# Crystals with the fcc structure, Fermi velocity and lattice parameter a

This entry lists 15 crystals with the fcc structure together with their Fermi velocity and lattice parameter a, which I obtained from rev-vdW-DF2 calculations in VASP.

```
crystal  mean Fermi velocity (×10⁵ m/s)  a (Å)
Re                                7.238   3.90
Ru                                6.825   3.79
Ni                                2.796   3.49
Rb                                7.101   7.00
Ti                                3.500   4.07
Hf                                4.738   4.44
Rh                                6.021   3.81
Ag                               14.114   4.10
Mo                                5.411   3.98
W                                 4.854   4.01
Cu                               11.083   3.60
Pt                                4.125   3.95
Ta                                5.655   4.20
Ir                                7.676   3.86
Au                               13.300   4.12
```

In this set the lattice parameter a is smallest for Ni (3.49 Å) and largest for Rb (7.00 Å). The Fermi velocity and the lattice parameter a appear unrelated here.